## Tin-doped crystals that contain carbon: density of states near the Fermi level and substitution energy

This table gives calculated values of density of states near the Fermi level and substitution energy for 8 tin-doped crystals that contain carbon. The calculations were done with r2SCAN in GPAW.

| crystal | crystal structure | defect | DOS within 0.4 eV of the Fermi level (states/eV per atom) | substitution energy (eV) |
|---|---|---|---|---|
| V2AlC | P6_3/mmc | Sn-doped, cell of 32 atoms | 0.6 | 0.784 |
| Ge2PbC3 | P3m1 | Sn-doped, cell of 24 atoms | 0.1 | 0.372 |
| Cr2AlC | P6_3/mmc | Sn-doped, cell of 32 atoms | 0.8 | 1.324 |
| TiNbAlC | P-6m2 | Sn-doped, cell of 32 atoms | 0.4 | 0.378 |
| Ta2GaC | P6_3/mmc | Sn-doped, cell of 32 atoms | 0.4 | 0.837 |
| Si3Ge2C | P3m1 | Sn-doped, cell of 24 atoms | 0.1 | 1.173 |
| Si2GeC | P3m1 | Sn-doped, cell of 36 atoms | 0.2 | 1.602 |
| Si3Ge3C2 | P3m1 | Sn-doped, cell of 32 atoms | 0.1 | 1.374 |

Knowing the substitution energy of a crystal in this table tells us little about its density of states near the Fermi level. Compare Sn-doped Ge2PbC3 with Sn-doped TiNbAlC. Their substitution energy is almost identical, at 0.372 eV and 0.378 eV, yet the density of states near the Fermi level is 0.1 states/eV per atom for Sn-doped Ge2PbC3 and 0.4 states/eV per atom for Sn-doped TiNbAlC. All defects here are neutral. Their energies refer to atoms exchanged with the pure elements.